This table gives Poisson's ratio, shear modulus and maximum zone-centre phonon frequency without LO shift for 11 crystals of three elements. Calculations done in MACE at the MACE-MPA-0+D3(BJ) level. Mean atomic mass here is a formula value, not an output of the runs.

```
crystal	structure	Poisson's ratio	mean atomic mass (u)	shear modulus (GPa)	max. phonon at Γ, no LO shift (cm⁻¹)
Cs3AgO	P6_3/mmc	0.197	105	9.1	289.23
Hf2SeS3	P3m1	0.242	89	25.0	326.62
In2TeSe	P3m1	0.286	109	11.2	204.27
Zr3HfO8	Pm	0.289	48	79.8	675.90
ScInO3	P3m1	0.314	42	31.1	623.16
SrCa2O3	Immm	0.315	36	37.3	524.30
ScIn3O6	R3	0.321	49	66.2	600.39
Bi4As2Se3	P-3m1	0.324	136	17.0	163.79
Y2ZrO5	C2/c	0.327	44	55.6	665.52
In8As5P3	P2	0.336	87	23.5	320.12
Y4As2Se3	P-6m2	0.367	82	14.9	229.10
```

Mean atomic mass shows no clear dependence on Poisson's ratio in these rows. The Poisson's ratio of Y4As2Se3 is the highest here, 0.367. That of Cs3AgO is the lowest, 0.197. 3 crystals contain arsenic. Their mean Poisson's ratio is 0.342. The others average 0.286. Close in Poisson's ratio, not in mean atomic mass. In2TeSe: 0.286 and 109 u. Zr3HfO8: 0.289 and 48 u.